Distance to the site's neighbours and change in volume per atom for point defects in crystals that contain cobalt

The table holds calculated distance to the site's neighbours and change in volume per atom. It covers 10 point defects in crystals that contain cobalt. The method is MACE-MPA-0, and the program is MACE 0.3.16.

```
crystal      crystal structure                      defect  mean distance to neighbours (Å)  change in volume (%)
InFeCo2                Heusler  Ni-doped, cell of 32 atoms                             2.60                  0.20
Al4CoNi3                P4/mmm  Au-doped, cell of 64 atoms                             2.60                  1.21
CoNiPt2                   Cmmm                    12.5% Fe                             2.68                  0.25
Fe3Co2Ni7                 Pmm2                    14.3% Pt                             2.59                  4.24
V3Co                     Pm-3n  Cu-doped, cell of 32 atoms                             2.65                  0.71
Nb4Co4Sn3Pb              P-43m  Bi-doped, cell of 24 atoms                             2.59                  0.49
Fe3CoB4                   Amm2  Ni-doped, cell of 24 atoms                             2.14                 -0.06
Al7Co                    P-6m2  Cu-doped, cell of 32 atoms                             2.50                  0.80
Co                         hcp                    6.25% Au                             2.59                  4.59
Fe3CoNiPd                 Amm2                      25% Pt                             2.62                  0.17
```

No clear trend links change in volume per atom and distance to the site's neighbours in these data. The distance to the site's neighbours ranges from 2.14 Å for Ni-doped Fe3CoB4 to 2.68 Å for CoNiPt2 with 12.5% Fe.